For 14 crystals of space group Cm, the table gives the minimum direct gaps. These are calculated values, obtained with HSE06 in VASP. The structures used here come from an earlier relaxation with PBEsol. Note that the mean atomic mass comes from the formula alone, not from the calculations.

<table>
<tr><th>crystal</th><th>minimum direct gap (eV)</th><th>mean atomic mass (u)</th></tr>
<tr><td>Sc2SiGeO7</td><td>6.7</td><td>28</td></tr>
<tr><td>ZrTiN2O</td><td>2.6</td><td>37</td></tr>
<tr><td>ZrWMoO8</td><td>4.3</td><td>45</td></tr>
<tr><td>ScInN2</td><td>2.1</td><td>47</td></tr>
<tr><td>Al6As5P</td><td>2.4</td><td>47</td></tr>
<tr><td>Sc2GaIn3N6</td><td>2.6</td><td>49</td></tr>
<tr><td>Si4GeSn</td><td>1.2</td><td>51</td></tr>
<tr><td>Y2ZrHfO7</td><td>6.1</td><td>51</td></tr>
<tr><td>Al3Ga5As4P4</td><td>2.3</td><td>53</td></tr>
<tr><td>Li2GeSe3</td><td>0.7</td><td>54</td></tr>
<tr><td>AlIn3Sb2P2</td><td>0.7</td><td>85</td></tr>
<tr><td>Al4BiSb3</td><td>1.4</td><td>85</td></tr>
<tr><td>Ge3Sn2Te4Se</td><td>0.5</td><td>104</td></tr>
<tr><td>Zn2CdHgTe4</td><td>1.3</td><td>119</td></tr>
</table>

- The minimum direct gap spans from 0.5 eV for Ge3Sn2Te4Se to 6.7 eV for Sc2SiGeO7.
- The minimum direct gap and the mean atomic mass tend to move in opposite directions, so a larger minimum direct gap usually comes with a lower mean atomic mass.
- The trend does not hold for Y2ZrHfO7 and ScInN2. With 6.1 eV against 2.1 eV, Y2ZrHfO7 has the larger minimum direct gap, and still its mean atomic mass, at 51 u, is higher than that of ScInN2, at 47 u.
- Crystals that contain oxygen, 4 in this table, average 4.9 eV in minimum direct gap, while the others average 1.5 eV.